**Computed maximum atomic spin moment and maximum gap near the Fermi level for point defects in crystals that contain oxygen**

Let me start with what is in the table: 8 point defects in crystals that contain oxygen and their maximum atomic spin moment and maximum gap near the Fermi level, each value from a VASP 6.6.1 calculation with AM05. For the structures, we used ones already relaxed with r2SCAN, a separate method from the one used here.

```
crystal	crystal structure	defect	max. spin moment of an atom (μB)	max. gap near the Fermi level (eV)
ScTaO4	P2/c	Ca-doped, cell of 24 atoms	0.1	4.007
Ba3Nb2O8	R-3m	Sn-doped, cell of 26 atoms	0.2	3.706
Sr2SnO4	Cmce	In-doped, cell of 28 atoms	0.2	3.026
GeO2	Pbcn	Nb-doped, cell of 24 atoms	0.7	2.345
Sc3GaO6	R-3	Pb-doped, cell of 40 atoms	0.3	2.071
Ge3SnO8	P2	Ge vacancy (site 1 of 3), cell of 23 atoms	0.5	1.645
AlAgO2	R-3m	P-doped, cell of 52 atoms	0.3	0.633
TiNiO3	R-3	Ga-doped, cell of 40 atoms	1.4	0.582
```

- If we look down the maximum gap near the Fermi level column, Ca-doped ScTaO4 has the largest maximum gap near the Fermi level, 4.007 eV, while Ga-doped TiNiO3 has the smallest maximum gap near the Fermi level, 0.582 eV.
- Most of the time, the crystal with the larger maximum gap near the Fermi level is the one with the smaller maximum atomic spin moment.
- Take Nb-doped GeO2 and P-doped AlAgO2, though. The maximum gap near the Fermi level of Nb-doped GeO2 is larger, 2.345 eV to 0.633 eV, but its maximum atomic spin moment, at 0.7 μB, is larger than the 0.3 μB of P-doped AlAgO2.